For 13 crystals of space group Amm2 that contain nitrogen, the table reports band gap and formation energy. All entries come from r2SCAN+rVV10 calculations run in VASP.

| crystal | band gap (eV) | formation energy (eV/atom) |
|---|---|---|
| B4SbN3 | 0.00 | -0.069 |
| InBPN | 0.00 | 0.530 |
| Al2B4Sb3N3 | 0.00 | 0.322 |
| Al2PN | 0.59 | -0.591 |
| Al2B4As3N3 | 0.81 | -0.150 |
| InB2PN2 | 0.87 | -0.083 |
| Al2B4P3N3 | 0.94 | -0.398 |
| AlB2PN2 | 1.13 | -0.578 |
| GaB2PN2 | 1.22 | -0.336 |
| GaBAsN | 1.72 | -0.351 |
| Ga2BN3 | 2.79 | -0.630 |
| Al3B5N8 | 2.98 | -1.061 |
| GaB2N3 | 3.76 | -0.978 |

As a rule, though not always, the entries with a higher formation energy show a smaller band gap. GaB2PN2 and Al2PN run against this tendency: GaB2PN2 has the higher formation energy of the two (-0.336 eV/atom against -0.591 eV/atom), yet its band gap is larger (1.22 eV against 0.59 eV).